## Data set of crystals of space group P3m1 with minimum direct gaps

With LDA in Quantum ESPRESSO, the minimum direct gaps were calculated for 6 crystals of space group P3m1. The table collects the results. The geometries come from an earlier relaxation with PBEsol. The column for mean atomic mass comes straight from the formula of each crystal, not from the calculations.

\begin{tabular}{lrr}
\hline
crystal & minimum direct gap (eV) & mean atomic mass (u) \\
\hline
Al4InBN6 & 1.23 & 26.5 \\
BaTiSe3 & 0.59 & 84.4 \\
Al2BAs3 & 0.38 & 48.3 \\
Al2BN3 & 4.00 & 17.8 \\
Zn5CdSe6 & 0.69 & 76.1 \\
Al2BP3 & 1.21 & 26.3 \\
\hline
\end{tabular}

At the top end of the minimum direct gap range stands Al2BN3 with 4.00 eV. The bottom end is Al2BAs3 with 0.38 eV. Sorting by mean atomic mass brings out a trend: the minimum direct gap is mostly smaller where the mean atomic mass is higher, even if not in every case. For Al4InBN6 and Al2BP3 the tendency is reversed: mean atomic mass 26.5 u against 26.3 u, minimum direct gap 1.23 eV against 1.21 eV, so Al4InBN6 has the higher mean atomic mass but the larger minimum direct gap. A single element is replaced by the next heavier one from the same group in this series, and the minimum direct gap drops each time: Al2BN3 4.00 eV, Al2BP3 1.21 eV, Al2BAs3 0.38 eV.